### Computed Debye temperature, elastic constant C12, shear modulus and elastic constant C11 for a set of crystals of two elements

Listed below are 6 crystals of two elements with their Debye temperature, elastic constant C12, shear modulus and elastic constant C11. All values were computed with PBE+D3 using VASP 6.6.1.

| crystal | elastic Debye temperature (K) | C12 (GPa) | shear modulus (GPa) | C11 (GPa) |
|---|---|---|---|---|
| BN (zinc blende) | 1906.2 | 173.34 | 390 | 791.7 |
| SiC (P6_3mc) | 1153.1 | 107.59 | 189 | 497.5 |
| SiC (wurtzite) | 1149.1 | 105.13 | 188 | 504.4 |
| Mg3P2 (P-3m1) | 454.4 | 58.16 | 31 | 122.7 |
| CdSe (wurtzite) | 168.5 | 43.42 | 13 | 67.6 |
| CdTe (wurtzite) | 149.2 | 33.12 | 12 | 56.0 |

BN has the highest Debye temperature in the table, 1906.2 K. The lowest is that of CdTe, 149.2 K. The order of the crystals by shear modulus matches their order by Debye temperature in every position.